Crystals of space group Pmmm that contain nickel: minimum optical phonon frequency, maximum zone-centre phonon frequency without LO shift and lattice parameter a

Using EAM as implemented in LAMMPS, the minimum optical phonon frequency, maximum zone-centre phonon frequency without LO shift and lattice parameter a were computed for 8 crystals of space group Pmmm that contain nickel. The table summarizes these values.

| crystal | min. optical phonon at Γ (cm⁻¹) | max. phonon at Γ, no LO shift (cm⁻¹) | a (Å) |
|---|---|---|---|
| Al2Ni3Pt3 | 81 | 307 | 3.777 |
| Fe2CoNi4Pd | 125 | 295 | 3.626 |
| FeNiPdPt | 117 | 254 | 3.565 |
| Fe3CoNi8 | 108 | 311 | 3.541 |
| Fe6Co5Ni | 101 | 310 | 2.835 |
| Al3Ni | 157 | 371 | 2.746 |
| Co2NiPd | 115 | 283 | 2.605 |
| CoNi2Cu3 | 85 | 301 | 2.523 |

Sorting the crystals by maximum zone-centre phonon frequency without LO shift reveals no consistent pattern in their lattice parameter a. A similar maximum zone-centre phonon frequency without LO shift does not guarantee a similar lattice parameter a. For Al2Ni3Pt3 the two values are 307 cm⁻¹ and 3.777 Å, and for Fe6Co5Ni they are 310 cm⁻¹ and 2.835 Å.

In this set, Al2Ni3Pt3 stands at the top in lattice parameter a, with 3.777 Å, and CoNi2Cu3 at the bottom, with 2.523 Å. Grouping the table shows a difference in lattice parameter a: a mean of 3.392 Å for the 4 crystals that contain iron, and 2.913 Å for the rest.